## Calculated densities of states near the Fermi level of crystals with the rutile structure

The densities of states near the Fermi level shown below were not measured but calculated, with LDA in FLEUR MaX-R8.1, for 6 crystals with the rutile structure. The structures used here were not relaxed with the same method but had been relaxed beforehand with PBEsol. The mean atomic mass is listed only for comparison, since it can be found from the formula without any calculation.

| crystal | DOS within 0.2 eV of the Fermi level (states/eV per atom) | mean atomic mass (u) |
|---|---|---|
| OsO2 | 0.479 | 74 |
| VS2 | 0.778 | 38 |
| RuO2 | 0.568 | 44 |
| WO2 | 0.299 | 72 |
| OsS2 | 0.278 | 85 |
| OsSe2 | 0.338 | 116 |

If we sort the table by density of states near the Fermi level, VS2 comes out on top with 0.778 states/eV per atom, and OsS2 sits at the bottom with 0.278 states/eV per atom. The mean atomic mass and the density of states near the Fermi level generally move in opposite directions here: where the mean atomic mass is higher, the density of states near the Fermi level is usually lower.

Not every pair follows the trend, however. OsO2 has a higher mean atomic mass than WO2, with 74 u compared with 72 u, but its density of states near the Fermi level of 0.479 states/eV per atom is higher than the 0.299 states/eV per atom of WO2. In OsO2 0.479 states/eV per atom, OsS2 0.278 states/eV per atom, OsSe2 0.338 states/eV per atom, one element is exchanged for the next member of its group, yet the density of states near the Fermi level follows no single direction along the series.